Below are 9 point defects in crystals that contain nitrogen with their gap between filled and empty levels and maximum atomic spin moment, calculated with r2SCAN+D4 using VASP 6.6.1. The geometries used here had been relaxed with r2SCAN first.

```
crystal      crystal structure                                     defect  gap between filled and empty levels (eV)  max. spin moment of an atom (μB)
BaSi6N8                   Imm2                                    12.5% C                                      0.61                              0.34
BN                    wurtzite                 Se-doped, cell of 48 atoms                                      0.00                              0.35
Al3Ga2In3N8                 Pm                                    6.25% C                                      0.40                              0.33
AlIn3N4                     Pm                  C-doped, cell of 32 atoms                                      0.15                              0.29
LiSi2N3                 Cmc2_1               Si vacancy, cell of 35 atoms                                      0.35                              1.06
Al2InN3                   P3m1                 Cd-doped, cell of 36 atoms                                      0.05                              0.40
Al3B5N8                     Cm  B vacancy (site 4 of 5), cell of 31 atoms                                      0.29                              0.52
Al2GaIn3N6                  Cm           N interstitial, cell of 25 atoms                                      0.71                              0.40
SiN2                      Pa-3                 Sb-doped, cell of 24 atoms                                      0.21                              0.24
```

Of all entries, the Si vacancy in LiSi2N3 has the largest maximum atomic spin moment (1.06 μB) and Sb-doped SiN2 the smallest maximum atomic spin moment (0.24 μB). In this set, the gap between filled and empty levels and the maximum atomic spin moment seem to vary independently of each other.